Table of band gap and lattice parameter a for crystals of space group Pmna

Using VASP 6.6.1 with PBE, the band gap and lattice parameter a were computed for 6 crystals of space group Pmna. The table below summarises the results.

```
crystal,band gap (eV),a (Å)
CdPdO2,0.819,5.553
ZnPdO2,0.904,5.374
Sr2ZrHfO6,3.661,5.846
SrGaSi,0.000,4.507
SiGe,0.460,3.964
MgPdO2,0.889,5.403
```

A larger lattice parameter a was usually found in the crystals whose band gap was larger. This tendency did not hold for ZnPdO2 and CdPdO2. Although ZnPdO2 had the larger band gap (0.904 eV against 0.819 eV), its lattice parameter a of 5.374 Å was smaller than the 5.553 Å of CdPdO2. A mean lattice parameter a of 5.443 Å was found for the 3 crystals that contain palladium, against 4.772 Å for the rest.